## Computed surface energy, work function and mean nearest-neighbour distance for a set of films with (100) faces

This entry collects the surface energy, work function and mean nearest-neighbour distance of 7 films with (100) faces. The values are results of PBEsol calculations performed with VASP 6.6.1.

```
crystal       crystal structure    film  surface energy (J/m²)  work function (eV)  mean nearest-neighbour distance (Å)
CoNiSi2(100)               P2_1   8.8 Å                  2.322                 5.0                               2.2485
TaAsP(100)                 C2/m  11.9 Å                  1.806                 4.7                               2.5437
TaVN2(100)                 Imm2   4.3 Å                  3.447                 4.0                               2.0128
TiSi2(100)                 Cmcm   7.0 Å                  2.223                 4.3                               2.4656
MgAg3(100)               I4/mmm   8.1 Å                  1.107                 4.1                               2.8414
TaNbTe8(100)               P422  19.4 Å                  0.146                 4.8                               2.8694
Cu3Sn(100)                 Pmmn   8.5 Å                  1.081                 4.7                               2.6002
```

As a rule, the mean nearest-neighbour distance and the surface energy move in opposite directions in this table, although individual crystals may depart from this. Compare MgAg3(100) and Cu3Sn(100): the mean nearest-neighbour distance is larger for MgAg3(100) (2.8414 Å against 2.6002 Å), whereas the surface energy of MgAg3(100) is higher (1.107 J/m² against 1.081 J/m²). This does not follow the tendency. Of the crystals in the table, TaNbTe8(100) has the largest mean nearest-neighbour distance, at 2.8694 Å, and TaVN2(100) the smallest, at 2.0128 Å.